For 11 crystals of space group P4mm that contain tungsten, the density, Fermi velocity and lattice parameter c listed here were calculated with PBEsol, using VASP.

```
crystal  density (g/cm³)  mean Fermi velocity (×10⁵ m/s)   c (Å)
TiAlPtW           12.517                             3.5  5.9961
TaNbW2            16.129                             7.2  6.4731
TiCuPtW           14.091                             2.0  5.7806
NbW2Mo            14.443                             7.6  6.3588
TiCuAgW           11.185                             2.7  5.8431
TiNiCuW           11.084                             2.6  5.7550
TiCuIrW           14.301                             2.2  6.0351
TiCuRuW           11.777                             3.3  5.7682
TiTaW2            15.317                             4.4  6.4694
AlCoCuW           11.017                             3.6  6.4309
AlCoIrW           14.700                             4.5  6.7356
```

Of the crystals listed, NbW2Mo has the highest Fermi velocity, 7.6 ×10⁵ m/s, and TiCuPtW the lowest, 2.0 ×10⁵ m/s. A larger lattice parameter c is, for the most part, accompanied by a higher Fermi velocity. One exception is TiCuIrW: its lattice parameter c is larger than that of TiCuRuW (6.0351 Å against 5.7682 Å), yet its Fermi velocity, 2.2 ×10⁵ m/s, is lower than that of TiCuRuW, 3.3 ×10⁵ m/s.